What follows are the calculated effective hole mass and band gap of 12 crystals that contain aluminium. The method was r2SCAN, and the program was VASP.

| crystal | structure | hole mass (mₑ) | band gap (eV) |
|---|---|---|---|
| AlGa4Sb4As | Cm | 0.095 | 0.587 |
| Al5Ga3Sb8 | Cm | 0.138 | 0.774 |
| Al5Sb2As2P | R3m | 0.289 | 0.750 |
| Al3InAs2P2 | P-4m2 | 0.293 | 1.651 |
| Al7Sb2As5 | R3m | 0.308 | 0.793 |
| Al2CuAgTe4 | Aem2 | 0.504 | 0.607 |
| AlB4N5 | R3m | 0.931 | 3.469 |
| ScAlO3 | R-3c | 0.935 | 4.457 |
| ScAl2GaS6 | R3 | 0.973 | 1.857 |
| Sc3Al2BN6 | P3m1 | 1.817 | 3.053 |
| AlInO3 | R3c | 2.735 | 3.098 |
| LiAlO2 | Pna2_1 | 2.969 | 5.902 |

As a rule, the effective hole mass is larger where the band gap is larger. Al5Ga3Sb8 and Al2CuAgTe4 break the pattern. The band gap of Al5Ga3Sb8, 0.774 eV, is larger than the 0.607 eV of Al2CuAgTe4. Even so, its effective hole mass is smaller: 0.138 mₑ against 0.504 mₑ. The 3 crystals that contain oxygen have a mean band gap of 4.486 eV. The others average 1.505 eV. Of all the crystals here, LiAlO2 has the largest band gap, at 5.902 eV. AlGa4Sb4As has the smallest, at 0.587 eV.